Table of formation energy and mean nearest-neighbour distance for crystals that contain sulfur

For 10 crystals that contain sulfur, the table gives the formation energy and mean nearest-neighbour distance as calculated with PET-OMAD-S in UPET 0.3.1. Mean atomic masses are obtained from the formulas alone and are not results of the calculations.

| crystal | structure | formation energy (eV/atom) | mean atomic mass (u) | mean nearest-neighbour distance (Å) |
|---|---|---|---|---|
| ScCuS2 | I-42d | −1.18 | 43.16 | 2.325 |
| Mg4PbSe2S3 | I4mm | −1.16 | 55.85 | 2.582 |
| Hf3Sb2S3 | P-62m | −1.03 | 109.40 | 2.601 |
| HfMoS4 | Cmmm | −0.94 | 67.11 | 2.404 |
| Li3PSe2S2 | Fmm2 | −0.84 | 34.23 | 2.241 |
| MgPb2S3 | Immm | −0.81 | 89.15 | 2.732 |
| NbMoS4 | Cmmm | −0.77 | 52.85 | 2.378 |
| Zn3Pb2SeS4 | R3m | −0.54 | 81.78 | 2.438 |
| Zn3Pb3TeS5 | P3m1 | −0.44 | 92.14 | 2.475 |
| SiGeSe2S2 | P1 | −0.41 | 53.80 | 2.205 |

As a tendency, a higher mean atomic mass is found together with a larger mean nearest-neighbour distance. ScCuS2 runs against this tendency: its mean nearest-neighbour distance is larger than that of SiGeSe2S2 (2.325 Å vs. 2.205 Å), but its mean atomic mass is lower (43.16 u vs. 53.80 u). Likewise, Mg4PbSe2S3 has a larger mean nearest-neighbour distance than Zn3Pb2SeS4 (2.582 Å vs. 2.438 Å) but a lower mean atomic mass (55.85 u vs. 81.78 u). The mean nearest-neighbour distance ranges from 2.205 Å for SiGeSe2S2 to 2.732 Å for MgPb2S3.